**Results for crystals that contain silicon: densities of states near the Fermi level**

For 6 crystals that contain silicon, the table gives the densities of states near the Fermi level. The values come from calculations with LDA, carried out in FLEUR. A separate relaxation with r2SCAN supplied the crystal structures. The column of mean atomic masses is taken from the formulas rather than computed.

| crystal | mean atomic mass (u) | DOS within 0.2 eV of the Fermi level (states/eV per atom) |
|---|---|---|
| TaWSi2Ge2 (Cmmm) | 94 | 0.25 |
| Pt2Si (I4/mmm) | 139 | 0.25 |
| HfTa3Si2 (Fmm2) | 130 | 0.58 |
| TaWSi2 (Pmc2_1) | 105 | 0.62 |
| Zr2Si (P-62m) | 70 | 0.81 |
| TaMoSiC (R3m) | 79 | 0.81 |

Crystals with a higher density of states near the Fermi level tend to have a lower mean atomic mass. The tendency does not hold for HfTa3Si2 and TaWSi2Ge2. Although the density of states near the Fermi level is higher for HfTa3Si2, at 0.58 states/eV per atom compared with 0.25 states/eV per atom, its mean atomic mass of 130 u is higher than the 94 u of TaWSi2Ge2.